For each of 16 crystals of space group Fm-3m that contain chlorine, the mean nearest-neighbour distance and electronic permittivity given in the table were obtained from PBEsol calculations carried out with VASP.

| crystal | mean nearest-neighbour distance (Å) | electronic relative permittivity |
|---|---|---|
| CsKCd2Cl6 | 2.81 | 3.44 |
| Cs2AgSbCl6 | 2.86 | 4.84 |
| K2TiCl6 | 2.58 | 3.57 |
| Rb2LiInCl6 | 2.72 | 3.08 |
| Rb2PtCl6 | 2.58 | 3.36 |
| Li2PtCl6 | 2.53 | 3.79 |
| Cs2TiCl6 | 2.62 | 3.33 |
| Na2TiCl6 | 2.55 | 3.86 |
| K2AgSbCl6 | 2.83 | 4.70 |
| Cs2TeCl6 | 2.80 | 3.40 |
| Cs2NaInCl6 | 2.78 | 2.97 |
| K2PtCl6 | 2.56 | 3.44 |
| Cs2LiLaCl6 | 2.81 | 3.03 |
| Cs2KYCl6 | 2.90 | 2.66 |
| Rb2LaAgCl6 | 2.89 | 3.13 |
| Na6BrClO2 | 2.45 | 3.10 |

Cs2KYCl6 shows the largest mean nearest-neighbour distance in the set, 2.90 Å, while the smallest mean nearest-neighbour distance, 2.45 Å, is found for Na6BrClO2. No consistent tendency in the electronic permittivity can be read from the mean nearest-neighbour distance for this set of crystals.